Using the unnamed code at the LDA level, we computed the formation energy, mean nearest-neighbour distance and density of 10 crystals of space group P312. The table collects these results. No calculation is behind the mean atomic mass. The formula of each crystal determines it.

\begin{tabular}{lrrrr}
\hline
crystal & formation energy (eV/atom) & mean nearest-neighbour distance (Å) & mean atomic mass (u) & density (g/cm³) \\
\hline
SrBiAsO6 & -1.853 & 1.944 & 51.95 & 6.29 \\
BaBiAsO6 & -1.842 & 1.963 & 57.47 & 6.40 \\
SrNbPS6 & -0.909 & 2.328 & 44.87 & 3.38 \\
SrNbAsS6 & -0.833 & 2.433 & 49.76 & 3.63 \\
SrNbSbS6 & -0.913 & 2.486 & 54.96 & 3.79 \\
SrNbBiS6 & -0.840 & 2.519 & 64.65 & 4.61 \\
CrAl10W & -0.135 & 2.674 & 42.14 & 4.85 \\
Al10WMo & -0.211 & 2.714 & 45.80 & 5.14 \\
TaAl10W & -0.178 & 2.732 & 52.88 & 5.79 \\
NbAl10W & -0.201 & 2.734 & 45.55 & 4.97 \\
\hline
\end{tabular}

Crystals with a higher formation energy mostly have a larger mean nearest-neighbour distance as well, although this is a tendency rather than a strict rule. CrAl10W and NbAl10W go against this. The formation energy is higher for CrAl10W (-0.135 eV/atom) than for NbAl10W (-0.201 eV/atom), whereas the mean nearest-neighbour distance of CrAl10W, 2.674 Å, is smaller than that of NbAl10W, 2.734 Å. The mean nearest-neighbour distance ranges from 1.944 Å for SrBiAsO6 to 2.734 Å for NbAl10W.